For 8 crystals of space group Pnma we computed the densities of states near the Fermi level with LDA in CP2K 2026.2, and the results are collected in the table. The crystal structures were relaxed beforehand with PBEsol, a different method from the one used for these values. Unlike the other columns, the mean atomic mass needs no calculation. It follows from the formula.

```
crystal  DOS within 0.2 eV of the Fermi level (states/eV per atom)  mean atomic mass (u)
FeB                                                           0.80                 33.33
AlNi                                                          0.37                 42.84
NiSi                                                          0.26                 43.39
FeP                                                           0.50                 43.41
ZrSi                                                          0.26                 59.65
TiSe                                                          0.55                 63.42
CrAs                                                          0.61                 63.46
MnAs                                                          0.57                 64.93
```

For NiSi the mean atomic mass is 43.39 u, for FeP it is 43.41 u, almost the same. Their density of states near the Fermi level, on the other hand, is 0.26 states/eV per atom and 0.50 states/eV per atom. Taken side by side, the mean atomic mass and the density of states near the Fermi level of these crystals scatter without a clear pattern.